**Calculated mean nearest-neighbour distances of crystals that contain oxygen**

We calculated the mean nearest-neighbour distances of 9 crystals that contain oxygen with PBEsol as implemented in VASP, and the table that follows reports the values obtained. No calculation was needed for the mean atomic mass, which is obtained directly from the chemical formula.

\begin{tabular}{lrrr}
\hline
crystal & structure & mean nearest-neighbour distance (Å) & mean atomic mass (u) \\
\hline
K2MoO4 & spinel & 2.04 & 34.0 \\
RbKSn2O3 & R-3m & 2.33 & 58.6 \\
RbAuO2 & Cmcm & 2.20 & 78.6 \\
ZrHfTi2O8 & P-4m2 & 1.98 & 41.1 \\
WSiGe2O8 & P3 & 1.71 & 40.4 \\
Ca2TaInO6 & I4/m & 2.08 & 47.2 \\
Nd2MnO4 & I4/mmm & 2.13 & 58.2 \\
ScNb2AlO8 & C222 & 1.95 & 32.1 \\
SrGeH2O4 & I-42d & 1.45 & 28.3 \\
\hline
\end{tabular}

The mean nearest-neighbour distance and the mean atomic mass broadly rise together: crystals whose mean nearest-neighbour distance is larger usually also have a higher mean atomic mass. An exception to the trend appears when K2MoO4 is compared with ZrHfTi2O8. The mean nearest-neighbour distance of K2MoO4, 2.04 Å, is larger than that of ZrHfTi2O8, 1.98 Å, and still its mean atomic mass is lower, 34.0 u against 41.1 u. The calculated mean nearest-neighbour distance reaches its largest value for RbKSn2O3, namely 2.33 Å, and its smallest for SrGeH2O4, namely 1.45 Å.

It should be kept in mind that such calculations cannot tell whether each of these crystals can be made, and several are known only on paper.